The table below lists elastic constant C13, elastic constant C12, effective electron mass and elastic constant C11 for 18 crystals of space group P-3m1. All values were calculated with rVV10 in the unnamed code.

```
crystal      C13 (GPa)  C12 (GPa)  electron mass (mₑ)  C11 (GPa)
V2Pd3S8             15       14.9                0.94         31
MgGe2Br6            11       16.4                0.35         47
CdGe2Br6            13       17.0                0.33         45
Y2Ge2Te5            20       17.9                0.18         69
HgGe2Br6            13       17.9                0.50         42
CdGe2Cl6            14       19.4                0.47         50
Sc4GeTe7            17       19.8                0.69         72
Sc2Ge2Te5           20       20.3                0.52         75
Sc2Ge2Se5           22       27.2                0.24         94
Sc2Ge2Se3S2         22       29.1                0.30         99
ZrSn3S8             15       31.9                0.54        120
Sc2Ge2S5            22       32.6                0.38        110
Zn2Al2Se5           17       36.6                0.28         92
Si2SeS3             10       41.5                0.38        172
PtSnS4              23       44.3                0.41        151
ZrPt3S8             25       44.8                0.51        135
Pt3SnS8             27       47.7                0.43        171
NiPtO4              32       89.0                1.05        297
```

- The effective electron mass of NiPtO4 is the largest in the set (1.05 mₑ). The effective electron mass of Y2Ge2Te5 is the smallest (0.18 mₑ).
- There is no clear trend between the elastic constant C12 and the effective electron mass here.
- For crystals that contain selenium (4 of them), the average effective electron mass is 0.30 mₑ. For the others it is 0.52 mₑ.